**Calculated values of density of states near the Fermi level and work function across films with (110) faces**

Using vdW-DF-C09 as implemented in SIESTA 5.4.2, we computed the density of states near the Fermi level and work function of 8 films with (110) faces. The table below summarizes these values. All structures had previously been relaxed with PBE, a different method from the one used for the properties.

| crystal | crystal structure | film | DOS within 0.2 eV of the Fermi level (states/eV per atom) | work function (eV) |
|---|---|---|---|---|
| ScVSi4(110) | F222 | 8.4 Å | 0.7 | 3.6 |
| WSi2(110) | I4/mmm | 11.4 Å | 0.5 | 4.3 |
| LuAuSn(110) | half-Heusler | 9.4 Å | 0.4 | 3.7 |
| GaInSe2(110) | P4/mmm | 11.5 Å | 0.4 | 4.7 |
| ScGaBC2(110) | – | 9 Å, Ga at the surface | 0.3 | 5.0 |
| Sc2BC2(110) | – | 9 Å, Sc at the surface | 0.3 | 3.3 |
| Hf3TiC2N2(110) | P4mm | 9.1 Å | 0.2 | 3.0 |
| B7Sb2P5(110) | – | 11 Å, Sb at the surface | 0.1 | 4.1 |

The work function does not follow the density of states near the Fermi level in any evident way across this set. Among these crystals, ScGaBC2(110) has the largest work function at 5.0 eV, while Hf3TiC2N2(110) has the smallest at 3.0 eV.